Ionisation energy, electron affinity and minimum direct gap for films with (110) faces

This table holds ionisation energy, electron affinity and minimum direct gap of 10 films with (110) faces, all worked out by calculation in the unnamed code with PBE.

| crystal | crystal structure | film | ionisation energy (eV) | electron affinity (eV) | minimum direct gap (eV) |
|---|---|---|---|---|---|
| SiGeO4(110) | C222_1 | 15.2 Å | 8.225 | 4.12 | 4.128 |
| Mg2As2O7(110) | C2/m | 5.2 Å | 7.620 | 4.36 | 3.266 |
| SnSe2(110) | I-42d | 22.3 Å | 6.119 | 5.04 | 1.078 |
| BP(110) | zinc blende | 8.0 Å | 5.687 | 5.14 | 1.137 |
| TaAgS3(110) | Cmcm | 6.6 Å | 5.391 | 4.97 | 0.539 |
| ZnGeP2(110) | I-42d | 9.7 Å | 5.349 | 4.58 | 1.104 |
| MgO(110) | rock salt | 7.5 Å | 4.623 | 2.75 | 1.876 |
| Ge(110) | diamond | 18.3 Å, H-capped | 4.285 | 4.00 | 0.366 |
| C(110) | diamond | 3.8 Å, H-capped | 3.868 | 1.10 | 2.772 |
| CaMgGe(110) | half-Heusler | 4.8 Å | 3.302 | 2.72 | 0.664 |

The electron affinity ranges from 1.10 eV for C(110) to 5.14 eV for BP(110). On the whole, the electron affinity is larger where the ionisation energy is higher. Not every pair follows the tendency. SiGeO4(110) has a higher ionisation energy than BP(110) (8.225 eV and 5.687 eV), but its electron affinity is smaller (4.12 eV and 5.14 eV).